# Crystals of space group P2/m: bulk modulus, mean nearest-neighbour distance, density and shear modulus

This table lists 9 crystals of space group P2/m with their bulk modulus, mean nearest-neighbour distance, density and shear modulus. All values were calculated with SevenNet-0 in SevenNet 0.13.0.

| crystal | bulk modulus (GPa) | mean nearest-neighbour distance (Å) | density (g/cm³) | shear modulus (GPa) |
|---|---|---|---|---|
| CsRbBi2F8 | 40.33 | 2.43 | 5.57 | 18.02 |
| CaLuAl4Ge4 | 60.91 | 2.63 | 4.82 | 11.06 |
| Cu3Ag3Au2Sn4 | 61.24 | 2.76 | 9.93 | 8.38 |
| FeCo3 | 98.30 | 2.40 | 9.13 | 80.91 |
| Fe2Ni4CuPt | 203.62 | 2.47 | 10.62 | 70.80 |
| TiV3O8 | 222.74 | 1.93 | 4.37 | 65.36 |
| Hf2SiGeO8 | 227.14 | 1.90 | 7.55 | 114.34 |
| Sc2AlGaN4 | 229.43 | 2.12 | 4.84 | 122.59 |
| WMo7N8 | 337.92 | 2.17 | 9.83 | 136.10 |

Of all entries, Cu3Ag3Au2Sn4 has the largest mean nearest-neighbour distance (2.76 Å) and Hf2SiGeO8 the smallest (1.90 Å). Across the table, a smaller mean nearest-neighbour distance is mostly found in crystals whose shear modulus is higher. One exception is FeCo3: its shear modulus is higher than that of TiV3O8 (80.91 GPa against 65.36 GPa), yet its mean nearest-neighbour distance is larger, at 2.40 Å against 1.93 Å. Likewise, WMo7N8 has a higher shear modulus than Hf2SiGeO8 (136.10 GPa and 114.34 GPa, respectively), while its mean nearest-neighbour distance is larger than that of Hf2SiGeO8 (2.17 Å against 1.90 Å).